**Crystals that contain boron: volume per atom and density**

The table contains 15 crystals that contain boron together with their volume per atom and density, which were calculated with PBE in CP2K 2026.2. The column with the mean atomic mass was added from the formulas and was not an output of the calculations.

```
crystal	structure	volume per atom (Å³)	mean atomic mass (u)	density (g/cm³)
ScBS3	R-3c	19.4	30.39	2.60
AlB3P2N2	R3m	10.1	18.67	3.06
AlB2N3	R3	7.5	15.10	3.34
BN	WC type	6.0	12.41	3.46
CaNiBN	P4/nmm	12.0	30.90	4.29
TiB	Pnma	10.7	29.34	4.57
TiB	P4/mmm	10.6	29.34	4.58
InBAsP	R3m	19.6	57.88	4.90
Ga2BAs3	P3m1	20.5	62.50	5.05
VB2	P6/mmm	7.8	24.19	5.14
Ga2InBAs4	P3m1	22.8	70.60	5.14
In2BSb2P	Imm2	26.7	85.82	5.35
Cr2WB3	Amm2	9.1	53.38	9.72
Cr2WB3	Cmcm	9.1	53.38	9.73
TaW3Mo2B2P2	Pm	13.3	100.79	12.61
```

The largest volume per atom in the table was found for In2BSb2P, at 26.7 Å³, while the smallest volume per atom was that of BN, at 6.0 Å³. Crystals with a larger volume per atom tended to have a higher mean atomic mass as well. TiB (Pnma) and Cr2WB3 (Amm2) went against this. With 10.7 Å³, TiB (Pnma) had a larger volume per atom than Cr2WB3 (Amm2), which had 9.1 Å³. Even so, the mean atomic mass of TiB (Pnma), 29.34 u, was lower than that of Cr2WB3 (Amm2), 53.38 u. Another exception was Ga2BAs3 compared with TaW3Mo2B2P2. With 20.5 Å³, Ga2BAs3 had the larger volume per atom (against 13.3 Å³ for TaW3Mo2B2P2), yet we obtained a lower mean atomic mass for Ga2BAs3, 62.50 u against 100.79 u. For the 3 crystals that contain indium, the mean volume per atom came to 23.0 Å³, compared with 11.3 Å³ for all the others.